## Calculated elastic constant C11, elastic constant C33, elastic constant C12 and effective hole mass for crystals that contain gallium

For 9 crystals that contain gallium we calculated the elastic constant C11, elastic constant C33, elastic constant C12 and effective hole mass with PBE in GPAW 26.7.0, and the results are gathered in the table below.

```
crystal            C11 (GPa)  C33 (GPa)  C12 (GPa)  hole mass (mₑ)
TaGaC2 (P6_3mc)       274.27      259.0        129             3.1
ScGaN2 (P3m1)         252.96      189.6        117             2.4
ScGaInN3 (P3m1)       364.81      379.5        123             0.7
VGaC2 (P6_3mc)        262.13      283.2        134             0.5
Ga2CdS4 (I-4)          54.69       54.3         25             0.5
GaCd2CuS4 (I-42m)      80.43       86.7         52             0.4
GaAlAs2 (P3m1)        122.28      140.0         43             0.1
GaAlAs2 (P-4m2)       125.50      101.6         24             0.1
GaBSbAs (R3m)         154.80      177.8         36             0.1
```

For the 3 crystals that contain arsenic, the effective hole mass averages 0.1 mₑ, whereas the other crystals come to 1.3 mₑ on average. As a rule of thumb for this table, a higher elastic constant C12 goes along with a larger effective hole mass, though not in every case.

The tendency does not hold for VGaC2 and ScGaN2. Although the elastic constant C12 of VGaC2 is higher (134 GPa against 117 GPa), its effective hole mass is smaller than that of ScGaN2 (0.5 mₑ against 2.4 mₑ). Likewise, GaAlAs2 (P3m1) has a higher elastic constant C12 than Ga2CdS4, with 43 GPa against 25 GPa, and still its effective hole mass of 0.1 mₑ is smaller than the 0.5 mₑ found for Ga2CdS4.